The table covers 12 films that contain sulfur. Their surface energy and mean nearest-neighbour distance were not measured but calculated, using Stillinger-Weber as implemented in LAMMPS.

```
crystal         crystal structure    film  surface energy (J/m²)  mean nearest-neighbour distance (Å)
ZnS(110)              zinc blende  17.1 Å                  1.192                                2.340
Zn2SeS(11-20)                P3m1   9.9 Å                  1.038                                2.380
Zn2CdSeS2(100)               Imm2   8.0 Å                  0.987                                2.395
CdS(110)              zinc blende   6.3 Å                  0.919                                2.527
Cd3SeS2(010)                 Imm2   6.3 Å                  0.896                                2.542
Cd5SeS4(100)                 Imm2   8.3 Å                  0.886                                2.535
Cd6TeS5(100)                   C2  12.6 Å                  0.872                                2.549
Zn2TeS(11-20)                 R3m   8.2 Å                  0.796                                2.430
CdHgS2(11-20)                P3m1   8.3 Å                  0.790                                2.529
Cd5Te2S3(100)               I-4m2   8.8 Å                  0.722                                2.606
HgS(110)              zinc blende  16.7 Å                  0.662                                2.536
Cd2TeS(11-20)                 R3m   8.7 Å                  0.658                                2.598
```

Where the mean nearest-neighbour distance was larger, the surface energy was mostly lower. Not every pair followed it. Cd3SeS2(010) had a larger mean nearest-neighbour distance than Zn2TeS(11-20) (2.542 Å against 2.430 Å), but a surface energy of 0.896 J/m², which was higher than the 0.796 J/m² of Zn2TeS(11-20). The largest mean nearest-neighbour distance in the table belonged to Cd5Te2S3(100) (2.606 Å), the smallest to ZnS(110) (2.340 Å). Although Cd5SeS4(100) and HgS(110) were close in mean nearest-neighbour distance, at 2.535 Å and 2.536 Å, their surface energies of 0.886 J/m² and 0.662 J/m² were clearly apart.